Computed density, band gap and volume per atom for a set of crystals of two elements

Using CP2K 2026.2 at the revPBE+D3(BJ) level, we have calculated the density, band gap and volume per atom of 10 crystals of two elements. The results are collected in the table below. Values of the mean atomic mass are derived from the formula rather than from the calculations.

```
crystal    structure  density (g/cm³)  band gap (eV)  volume per atom (Å³)  mean atomic mass (u)
BP          wurtzite             3.13          0.986                  11.1                  20.9
Cu2O           Pn-3m             6.15          0.493                  12.9                  47.7
CdS        NiAs type             6.01          0.804                  20.0                  72.2
MgS2            R-3m             2.44          0.971                  20.0                  29.5
ZnSe     zinc blende             5.35          1.437                  22.4                  72.2
LaGa2         P6/mmm             6.67          0.000                  23.1                  92.8
Ge11Sn5         P3m1             5.48          0.000                  26.4                  87.0
CdSe        wurtzite             5.60          0.749                  28.4                  95.7
SrCa            Pmmn             2.30          0.000                  46.2                  63.8
SrCa          P4/mmm             2.28          0.000                  46.5                  63.8
```

A larger band gap is, for the most part, accompanied by a smaller volume per atom. ZnSe and Cu2O run counter to this tendency. The band gap of ZnSe (1.437 eV) exceeds that of Cu2O (0.493 eV), whereas the volume per atom of ZnSe (22.4 Å³) is larger than that of Cu2O (12.9 Å³). Another deviation concerns CdSe and LaGa2. Although the band gap of CdSe is larger (0.749 eV versus 0.000 eV), its volume per atom is larger (28.4 Å³ versus 23.1 Å³).